We calculated the band gaps of 11 crystals that contain selenium. The method was r2SCAN+D3(BJ)-ATM, and the program was the unnamed code. The crystal structures were relaxed beforehand with r2SCAN. The mean atomic mass needs no calculation. The formula fixes it.

```json
[
  {"crystal": "MgZnSeS", "structure": "Cc", "mean atomic mass (u)": 50.18, "band gap (eV)": 2.9},
  {"crystal": "Zn4SeS3", "structure": "P3m1", "mean atomic mass (u)": 54.58, "band gap (eV)": 2.2},
  {"crystal": "MgCd5SeS5", "structure": "P31m", "mean atomic mass (u)": 68.80, "band gap (eV)": 1.8},
  {"crystal": "Li2YSbSe4", "structure": "P2/m", "mean atomic mass (u)": 67.55, "band gap (eV)": 1.4},
  {"crystal": "Zn5Cd2Se7", "structure": "R3m", "mean atomic mass (u)": 78.89, "band gap (eV)": 1.3},
  {"crystal": "ZnCdSe2", "structure": "P3m1", "mean atomic mass (u)": 83.93, "band gap (eV)": 1.2},
  {"crystal": "Cd5Se4S", "structure": "Imm2", "mean atomic mass (u)": 91.00, "band gap (eV)": 1.1},
  {"crystal": "Be4Se3S5", "structure": "P1", "mean atomic mass (u)": 36.11, "band gap (eV)": 1.0},
  {"crystal": "Cd3Hg2Se2S3", "structure": "R3m", "mean atomic mass (u)": 99.25, "band gap (eV)": 0.2},
  {"crystal": "TaNb3Se8", "structure": "P2/m", "mean atomic mass (u)": 90.95, "band gap (eV)": 0.0},
  {"crystal": "HfGeSe", "structure": "P4/nmm", "mean atomic mass (u)": 110.03, "band gap (eV)": 0.0}
]
```

Crystals with a larger band gap mostly have a lower mean atomic mass. There are exceptions. Be4Se3S5 and MgCd5SeS5 are a counterexample. With 1.8 eV against 1.0 eV, MgCd5SeS5 has the larger band gap. But its mean atomic mass is higher: 68.80 u, against 36.11 u for Be4Se3S5. Group the crystals that contain zinc. There are 4 of them, with a mean band gap of 1.9 eV. The others average 0.8 eV.